**Computed volume per atom and band gap in crystals of space group I-4m2**

The table below lists the volume per atom and band gap of 10 crystals of space group I-4m2, which I calculated with LDA in CP2K 2026.2. The densities here were likely slightly high, since LDA usually gives volumes a little smaller than measured.

| crystal | volume per atom (Å³) | band gap (eV) |
|---|---|---|
| GeBiSbS4 | 22.750 | 0.0 |
| Bi2TeSe2 | 34.960 | 0.0 |
| Bi2AsSeCl | 26.592 | 0.0 |
| GaIn2Bi3 | 34.543 | 0.0 |
| In2CuBiSe2 | 27.573 | 0.0 |
| Si4Ge | 19.962 | 0.5 |
| AlB2As3 | 15.993 | 0.6 |
| ScAl2N3 | 11.347 | 2.3 |
| Mg3SeS2 | 23.545 | 2.7 |
| LaYV2O8 | 13.689 | 2.9 |

Of all the crystals in the table, Bi2TeSe2 came out with the largest volume per atom, 34.960 Å³, while ScAl2N3 came out with the smallest volume per atom, 11.347 Å³. The volume per atom and the band gap tended to move in opposite directions: where the volume per atom was larger, the band gap was mostly smaller. Mg3SeS2 and Si4Ge did not fit this. The volume per atom of Mg3SeS2 was larger (23.545 Å³ against 19.962 Å³), but its band gap was larger, 2.7 eV against 0.5 eV. The 5 crystals that contain bismuth had a mean volume per atom of 29.284 Å³, against 16.907 Å³ for the rest.